## Calculated elastic constant C11, minimum optical phonon frequency and lattice parameter a of crystals with the Heusler structure that contain platinum

The table below gives the elastic constant C11, minimum optical phonon frequency and lattice parameter a of 7 crystals with the Heusler structure that contain platinum, as calculated with PET-OMat-S in UPET.

<table>
<tr><th>crystal</th><th>C11 (GPa)</th><th>min. optical phonon at Γ (cm⁻¹)</th><th>a (Å)</th></tr>
<tr><td>Ti2NbPt</td><td>273.17</td><td>163.1</td><td>6.364</td></tr>
<tr><td>CuAgPt2</td><td>143.31</td><td>96.4</td><td>6.253</td></tr>
<tr><td>TiAl2Pt</td><td>177.02</td><td>128.9</td><td>6.241</td></tr>
<tr><td>Ti2VPt</td><td>227.69</td><td>180.6</td><td>6.239</td></tr>
<tr><td>Ti2CrPt</td><td>293.27</td><td>191.4</td><td>6.179</td></tr>
<tr><td>NbCo2Pt</td><td>179.10</td><td>127.3</td><td>6.024</td></tr>
<tr><td>Al2NiPt</td><td>188.09</td><td>112.5</td><td>5.995</td></tr>
</table>

The values of minimum optical phonon frequency lie between 96.4 cm⁻¹, found for CuAgPt2, and 191.4 cm⁻¹, found for Ti2CrPt. The elastic constant C11 generally increases with the minimum optical phonon frequency. Where the minimum optical phonon frequency is higher, the elastic constant C11 is for the most part higher too. Compare TiAl2Pt and Al2NiPt: the minimum optical phonon frequency is higher for TiAl2Pt (128.9 cm⁻¹ against 112.5 cm⁻¹), whereas the elastic constant C11 of TiAl2Pt is lower (177.02 GPa against 188.09 GPa). This does not follow the tendency.